Table of net spin moment per atom and density of states near the Fermi level for crystals of three elements

Listed below are the net spin moment per atom and density of states near the Fermi level of 8 crystals of three elements. The numbers come from calculations with r2SCAN+rVV10 as the method and VASP as the code. All calculations start from structures that were relaxed earlier with PBE. The column of mean atomic mass comes from the formula, not from the calculations.

```
crystal	mean atomic mass (u)	net moment per atom (μB)	DOS within 0.2 eV of the Fermi level (states/eV per atom)
Ni2PdPt (R-3m)	104.72	0.574	0.584
TaVSe4 (Cmmm)	91.30	0.305	0.520
MnFePt2 (I-4m2)	125.24	0.149	0.485
CsCuCl3 (P6_3/mmc)	60.56	0.200	0.749
Co3Ni3Pd2 (Pm)	70.71	1.101	1.000
Mn2CoGe (F-43m)	60.36	1.989	0.940
MnRuP2 (Pmc2_1)	54.49	0.275	0.327
FeNi2Pt (R-3m)	92.08	1.156	1.003
```

In most pairs of crystals, the one with the larger net spin moment per atom also has the higher density of states near the Fermi level. The tendency does not hold for TaVSe4 compared with CsCuCl3. With 0.305 μB its net spin moment per atom is larger than the 0.200 μB of CsCuCl3, while its density of states near the Fermi level of 0.520 states/eV per atom is lower than 0.749 states/eV per atom. In the net spin moment per atom column, the top value is found for Mn2CoGe and the bottom value for MnFePt2, 1.989 μB and 0.149 μB respectively.